# Crystals of space group P6/mmm: density and volume per atom

The table below gives density and volume per atom for 11 crystals of space group P6/mmm, calculated with PBE using VASP. The mean atomic mass in the table is not a result of the calculations. It follows directly from the formula.

| crystal | mean atomic mass (u) | density (g/cm³) | volume per atom (Å³) |
|---|---|---|---|
| ScH5 | 8.3 | 2.1 | 6.63 |
| BSi2N | 20.2 | 2.5 | 13.67 |
| Mg5SnN2 | 33.5 | 3.0 | 18.37 |
| ZnGa2O2 | 47.4 | 4.5 | 17.59 |
| Zn4BeO | 47.8 | 5.6 | 14.08 |
| AlBiO4 | 50.0 | 5.5 | 15.04 |
| Lu2AlN3 | 69.8 | 8.0 | 14.53 |
| Sr2BiC3 | 70.0 | 5.5 | 21.30 |
| SnCl | 77.1 | 4.6 | 28.00 |
| Nd2Y2Cl | 100.3 | 3.4 | 49.06 |
| Hf4Cl | 149.9 | 9.8 | 25.46 |

Nd2Y2Cl has the largest volume per atom in the table, at 49.06 Å³. The smallest volume per atom belongs to ScH5, at 6.63 Å³. Across the table, a higher mean atomic mass tends to go with a larger volume per atom. Lu2AlN3 and Mg5SnN2 go against this tendency. Lu2AlN3 has the higher mean atomic mass of the two (69.8 u against 33.5 u), yet its volume per atom (14.53 Å³) is smaller than that of Mg5SnN2 (18.37 Å³). If you separate the 3 crystals that contain chlorine from the others, their mean volume per atom is 34.17 Å³, against 15.15 Å³ for the remainder.